The following table gathers 14 crystals of space group P4/mbm, together with their volume per atom, band gap and formation energy as calculated at the PBEsol level in Quantum ESPRESSO 7.5.

<table>
<tr><th>crystal</th><th>volume per atom (Å³)</th><th>band gap (eV)</th><th>formation energy (eV/atom)</th></tr>
<tr><td>FeRe2B2</td><td>9.82</td><td>0.000</td><td>−0.29</td></tr>
<tr><td>LiTaO3</td><td>11.30</td><td>2.400</td><td>−2.69</td></tr>
<tr><td>SrTiO3</td><td>11.80</td><td>1.850</td><td>−3.28</td></tr>
<tr><td>NaNbO3</td><td>11.89</td><td>1.663</td><td>−2.57</td></tr>
<tr><td>Sr2HfTiO6</td><td>12.52</td><td>2.009</td><td>−3.37</td></tr>
<tr><td>Sr2MgWO6</td><td>12.53</td><td>0.000</td><td>−2.67</td></tr>
<tr><td>SrHfO3</td><td>13.50</td><td>3.683</td><td>−3.47</td></tr>
<tr><td>Sr2ZrHfO6</td><td>13.52</td><td>3.914</td><td>−3.44</td></tr>
<tr><td>SrZrO3</td><td>13.74</td><td>3.260</td><td>−3.38</td></tr>
<tr><td>Zr2NbSi2</td><td>17.31</td><td>0.000</td><td>−0.93</td></tr>
<tr><td>Ca2Au2Pb</td><td>24.19</td><td>0.000</td><td>−0.70</td></tr>
<tr><td>NaScI2N2</td><td>28.34</td><td>0.000</td><td>−0.93</td></tr>
<tr><td>Ca3Hg2</td><td>29.17</td><td>0.000</td><td>−0.52</td></tr>
<tr><td>Cs2IF</td><td>39.22</td><td>3.159</td><td>−2.13</td></tr>
</table>

If you plot the band gap against the formation energy, most points follow a falling trend, so a higher formation energy usually means a smaller band gap. You can see an exception in Cs2IF and SrTiO3: Cs2IF has the higher formation energy of the two, −2.13 eV/atom compared with −3.28 eV/atom, and still its band gap (3.159 eV) is larger than that of SrTiO3 (1.850 eV).

Compare LiTaO3 and Sr2MgWO6: their formation energy is almost the same (−2.69 eV/atom and −2.67 eV/atom), but their band gap clearly differs, 2.400 eV against 0.000 eV. Averaged over the 3 crystals that contain hafnium, the band gap comes to 3.202 eV, compared with 1.121 eV for the rest of the table. In SrTiO3 1.850 eV, SrZrO3 3.260 eV, SrHfO3 3.683 eV, where only one element changes down a group of the periodic table, each step brings a higher band gap.

Calculations of this kind do not show whether all of these crystals can actually be made, and some of them exist only on paper.